**Values of band gap, volume per atom and density calculated for crystals of 5 elements**

The band gap, volume per atom and density reported here for 11 crystals of 5 elements are calculated values. They were obtained with VASP, using r2SCAN. The mean atomic mass is given for reference and is derived from the chemical formula alone. No conclusion about the synthesis of all of these crystals can be drawn from calculations of this type, and some of them have been described only on paper.

```
crystal,band gap (eV),volume per atom (Å³),density (g/cm³),mean atomic mass (u)
ZrTiSi2N4O2 (P1),3.12,14.412,3.3,28
Ga4B2SbAsP4 (C222),0.38,18.710,4.6,52
Sc4HfSi2GeO14 (Cm),4.97,12.517,4.3,32
MnH4BrClO2 (Cm),3.03,13.784,2.8,23
CdCuAgSnSe4 (I-4),0.00,26.229,5.7,90
AlIn3Cu2Au2Te8 (C2),0.31,30.973,6.4,120
Sr2Ti2Bi2OF2 (I4/mmm),0.00,20.339,6.7,83
BaCaZrTiO6 (F-43m),2.89,13.231,5.2,41
Ti3Ag2P6TeO24 (R3),2.31,13.090,3.7,29
HfSi2Ge4SnO16 (Cm),2.90,9.653,6.4,37
ZrHfTaNb2N5 (Imm2),0.00,11.152,10.5,71
```

In general, a larger band gap is accompanied by a lower mean atomic mass. An exception to this trend is Sc4HfSi2GeO14: its band gap is larger than that of MnH4BrClO2 (4.97 eV vs 3.03 eV), yet its mean atomic mass is higher (32 u vs 23 u). The mean band gap amounts to 2.75 eV for the 7 crystals that contain oxygen and to 0.17 eV for all other crystals in the table.